**Calculated effective electron mass and band gap of crystals that contain nitrogen**

For 8 crystals that contain nitrogen, the effective electron mass and band gap were calculated with r2SCAN using the unnamed plane-wave code and are given below.

```json
[
  {"crystal": "Ga4P3N", "structure": "P-4m2", "electron mass (mₑ)": 0.138, "band gap (eV)": 0.9},
  {"crystal": "YSc3InN5", "structure": "I4mm", "electron mass (mₑ)": 0.278, "band gap (eV)": 0.6},
  {"crystal": "SiCN2", "structure": "Pmn2_1", "electron mass (mₑ)": 0.589, "band gap (eV)": 2.0},
  {"crystal": "CaTiN2", "structure": "P3m1", "electron mass (mₑ)": 2.255, "band gap (eV)": 1.9},
  {"crystal": "Sn3N4", "structure": "P6_3/m", "electron mass (mₑ)": 0.106, "band gap (eV)": 0.5},
  {"crystal": "HfSi2N4", "structure": "Cc", "electron mass (mₑ)": 0.520, "band gap (eV)": 2.4},
  {"crystal": "Sc6Al3GaN10", "structure": "Amm2", "electron mass (mₑ)": 0.272, "band gap (eV)": 0.7},
  {"crystal": "CdHgC2N4", "structure": "P-3m1", "electron mass (mₑ)": 1.068, "band gap (eV)": 1.4}
]
```

Among these crystals, the effective electron mass of CaTiN2 is largest, at 2.255 mₑ. That of Sn3N4 is smallest, at 0.106 mₑ. In most cases, the effective electron mass is larger where the band gap is larger. Ga4P3N departs from this trend: its band gap of 0.9 eV exceeds the 0.6 eV of YSc3InN5, yet its effective electron mass of 0.138 mₑ is smaller than the 0.278 mₑ of YSc3InN5. The comparison of HfSi2N4 with CaTiN2 shows the same kind of deviation, as HfSi2N4 has a larger band gap, 2.4 eV compared with 1.9 eV, and nevertheless a smaller effective electron mass, 0.520 mₑ compared with 2.255 mₑ.